The maximum shift of a host atom, maximum atomic spin moment and defect formation energy of cobalt vacancies

This table gives the maximum shift of a host atom, maximum atomic spin moment and defect formation energy of 11 cobalt vacancies. The figures were calculated, using PBEsol within VASP.

| crystal | crystal structure | defect | max. shift of a host atom (Å) | max. spin moment of an atom (μB) | defect formation energy (eV) |
|---|---|---|---|---|---|
| Co2Ir | CdI2 type | Co vacancy, cell of 26 atoms | 0.04 | 1.704 | 2.21 |
| Co | fcc | Co vacancy, cell of 26 atoms | 0.01 | 1.690 | 2.01 |
| Fe5Co3 | Im-3m | Co vacancy, cell of 31 atoms | 0.07 | 2.699 | 1.97 |
| HfCo2 | cubic Laves | Co vacancy, cell of 23 atoms | 0.02 | 0.419 | 1.96 |
| TaCo6W | P4/mmm | Co vacancy (next to 8 Co and 4 Ta), −3.6% biaxial strain in the (001) plane, cell of 31 atoms | 0.10 | 0.227 | 1.59 |
| FeCo6Pt | P4/mmm | Co vacancy (next to 8 Co and 4 Pt), cell of 31 atoms | 0.09 | 2.507 | 1.47 |
| Al2CoIr | P4/mmm | Co vacancy, cell of 31 atoms | 0.05 | 0.102 | 1.12 |
| Al2CoCu | P4/mmm | Co vacancy, cell of 31 atoms | 0.06 | 0.001 | 1.02 |
| CoF2 | P4_2/mnm | Co vacancy, cell of 23 atoms | 0.24 | 2.814 | 0.85 |
| FeCo2Si | Heusler | Co vacancy, cell of 31 atoms | 0.14 | 2.697 | 0.74 |
| CoNi2O3 | P-3m1 | Co vacancy, cell of 23 atoms | 0.15 | 2.206 | −1.03 |

- The maximum shift of a host atom ranges from 0.01 Å for the Co vacancy in Co up to 0.24 Å for the Co vacancy in CoF2.
- There is a tendency, rather than a strict rule, for a larger maximum shift of a host atom to accompany a lower defect formation energy.
- The trend does not hold for the Co vacancy in TaCo6W and the Co vacancy in Al2CoCu. Although the maximum shift of a host atom of the Co vacancy in TaCo6W is larger (0.10 Å against 0.06 Å), its defect formation energy of 1.59 eV is higher than the 1.02 eV of the Co vacancy in Al2CoCu.

Defect energies are for neutral defects, with atoms exchanged with the pure elements.